Crystals that contain tantalum and their calculated band gaps

Listed below are the calculated band gaps of 7 crystals that contain tantalum. The calculations were done with HSE06 in VASP. We did not relax the structures again. They had already been relaxed with r2SCAN. The column with the mean atomic mass contains no calculated values. These follow from the formula of each crystal.

\begin{tabular}{lrrr}
\hline
crystal & structure & band gap (eV) & mean atomic mass (u) \\
\hline
TaNb2AsO10 & Amm2 & 4.4 & 43.0 \\
TaNb3O10 & Pm & 4.0 & 44.3 \\
Ta3VO10 & P1 & 3.4 & 53.8 \\
TaZn2N3 & Cmc2\_1 & 3.5 & 59.0 \\
TaCu3Se4 & P-43m & 1.2 & 85.9 \\
Ta3Pt & Pm-3n & 0.0 & 184.5 \\
TaPt & Pmma & 0.0 & 188.0 \\
\hline
\end{tabular}

The 3 crystals that contain oxygen have a mean band gap of 3.9 eV, compared with 1.2 eV for the remaining crystals. Looking down the table, one sees that the mean atomic mass mostly runs opposite to the band gap: crystals with a larger band gap usually have a lower mean atomic mass. A comparison of TaZn2N3 with Ta3VO10 runs against this tendency: TaZn2N3 has a larger band gap (3.5 eV against 3.4 eV), and yet its mean atomic mass, 59.0 u, is higher than the 53.8 u of Ta3VO10.